Calculations with HSEsol, performed in VASP 6.6.1, yield the maximum atomic spin moments of the 17 crystals of three elements listed below. The crystal structures had previously been relaxed with r2SCAN. The mean atomic mass is determined by the formula alone and requires no calculation.

```
crystal                    mean atomic mass (u)  max. spin moment of an atom (μB)
SrMnSn (P4/nmm)                           87.09                              4.32
Y3TiO6 (P-62m)                            41.06                              0.72
NaCrSe2 (R-3m)                            58.23                              3.25
MgNiO2 (R-3m)                             28.75                              1.70
HfVO4 (I4_1md)                            48.90                              0.98
VWO4 (Pnc2)                               49.80                              1.96
MgMnO2 (P2_1/m)                           27.81                              4.52
SrRuO3 (cubic perovskite)                 47.34                              1.54
TiV3O8 (Pm)                               27.39                              1.05
MnGeO3 (R3c)                              35.11                              4.57
Sr2MnO3 (C2/c)                            46.36                              4.36
HfVO4 (P-42_1m)                           48.90                              0.99
CrAsO4 (Cmcm)                             31.82                              2.89
TiVO4 (Pnc2)                              27.13                              0.99
Fe2TeO6 (P4_2/mnm)                        37.25                              4.26
CuGeO3 (R-3)                              36.83                              0.80
MnWO4 (P2/c)                              50.46                              4.55
```

No systematic dependence of the maximum atomic spin moment on the mean atomic mass can be discerned among the crystals listed. A mean maximum atomic spin moment of 4.46 μB is found for the 5 crystals that contain manganese, and one of 1.76 μB for the rest.